I ran PBE calculations in VASP 6.6.1 for 15 crystals of two elements. The table gives their elastic constant C11, Poisson's ratio, elastic constant C44 and volume per atom.

| crystal | structure | C11 (GPa) | Poisson's ratio | C44 (GPa) | volume per atom (Å³) |
|---|---|---|---|---|---|
| OsS2 | Pa-3 | 455 | 0.21 | 111.1 | 15.152 |
| Si3C5 | P-43m | 455 | 0.15 | 262.9 | 9.275 |
| FeSi | P2_13 | 382 | 0.24 | 151.9 | 10.999 |
| Nb3Pt | Pm-3n | 381 | 0.32 | 62.4 | 17.404 |
| IrSi | P2_13 | 354 | 0.35 | 86.4 | 13.564 |
| Nb3Sb | Pm-3n | 315 | 0.29 | 70.7 | 18.516 |
| Nb2Mn | P-3m1 | 277 | 0.35 | 89.1 | 15.613 |
| TiH2 | I4/mmm | 213 | 0.43 | 16.6 | 7.187 |
| HfMn | WC type | 132 | 0.36 | 29.5 | 17.898 |
| Ti3Sn | Cu3Au type | 126 | 0.35 | 85.8 | 18.079 |
| Mg3As2 | P-3m1 | 97 | 0.31 | 23.4 | 21.600 |
| MgTe | wurtzite | 51 | 0.34 | 10.6 | 34.462 |
| RbCl | CsCl type | 40 | 0.28 | 5.1 | 32.001 |
| In2Cd | antifluorite | 37 | 0.43 | 5.2 | 28.663 |
| TlBr | rock salt | 35 | 0.32 | 3.7 | 38.838 |

Crystals with a higher elastic constant C44 mostly have a higher elastic constant C11 as well. It is a tendency, not a strict rule. Nb2Mn is one case that doesn't fit. Its elastic constant C44 of 89.1 GPa is higher than the 62.4 GPa of Nb3Pt. Its elastic constant C11 of 277 GPa is lower than the 381 GPa of Nb3Pt. For the 3 crystals that contain silicon, I get a mean elastic constant C44 of 167.1 GPa. The remaining ones give 42.8 GPa.